The table below lists the density, lattice parameter a and minimum optical phonon frequency of 6 crystals of space group P3_221, calculated with PET-OMAD-S in UPET.

```
crystal  density (g/cm³)  a (Å)  min. optical phonon at Γ (cm⁻¹)
TiO2               2.256  5.700                               32
SiS2               2.433  5.681                               64
HgTe               9.123  4.506                               17
Te                 6.655  4.343                               81
S                  2.268  4.292                              123
Se                 5.474  4.022                              114
```

The highest minimum optical phonon frequency in the table belongs to S, with 123 cm⁻¹. The lowest belongs to HgTe, with 17 cm⁻¹. The minimum optical phonon frequency and the lattice parameter a tend to run in opposite directions: where the minimum optical phonon frequency is higher, the lattice parameter a is usually smaller. The trend does not hold for every pair. TiO2 has the higher minimum optical phonon frequency (32 cm⁻¹ against 17 cm⁻¹), yet its lattice parameter a is larger than that of HgTe (5.700 Å against 4.506 Å).